# Films with (110) faces that contain rubidium: band gap and surface energy

For 8 films with (110) faces that contain rubidium, I calculated band gap and surface energy with PBEsol in Quantum ESPRESSO 7.5, and the table collects them.

```
crystal        crystal structure    film  band gap (eV)  surface energy (J/m²)
Rb2ICl(110)               P4/mmm   5.8 Å            3.8                   0.14
Rb4HCl3(110)              P4/mmm  12.9 Å            3.0                   0.10
RbAuO(110)                I4/mmm   7.0 Å            1.5                   0.20
RbNaF2(110)               P4/mmm  10.6 Å            4.6                   0.03
RbBr(110)              rock salt  14.5 Å            3.8                   0.21
CsRb3(110)                 Fm-3m   4.0 Å            0.0                   0.09
Rb3I2Br(110)              P4/mmm  12.1 Å            3.3                   0.14
CsRbNiF6(110)              F-43m   9.2 Å            1.5                   0.16
```

The highest surface energy in the table belongs to RbBr(110) at 0.21 J/m², and the lowest to RbNaF2(110) at 0.03 J/m². Surface energy and band gap show no clear relation here.